## Calculated band gaps for crystals of space group R3m that contain phosphorus

Calculations with HSE06+D3(BJ) in VASP 6.6.1 gave the band gaps of the 7 crystals of space group R3m that contain phosphorus listed here. The crystal structures had been relaxed beforehand with PBEsol. The column of mean atomic masses was obtained from the formulas, not from the calculations.

```
crystal	mean atomic mass (u)	band gap (eV)
In4SbAs2P	95	0.00
Ga4SbAs2P	73	0.44
GaInSbP	84	0.78
In2AsP	84	0.85
Ga2AsP	61	1.91
AlGa3As2P2	56	2.05
Al3In2As2P3	55	2.08
```

Of the crystals listed, Al3In2As2P3 had the largest band gap, 2.08 eV, and In4SbAs2P had the smallest band gap, 0.00 eV. The crystals with the larger band gap generally had the lower mean atomic mass. Compared with Ga4SbAs2P, In2AsP had a larger band gap, 0.85 eV against 0.44 eV, but a higher mean atomic mass, 84 u against 73 u, contrary to the tendency.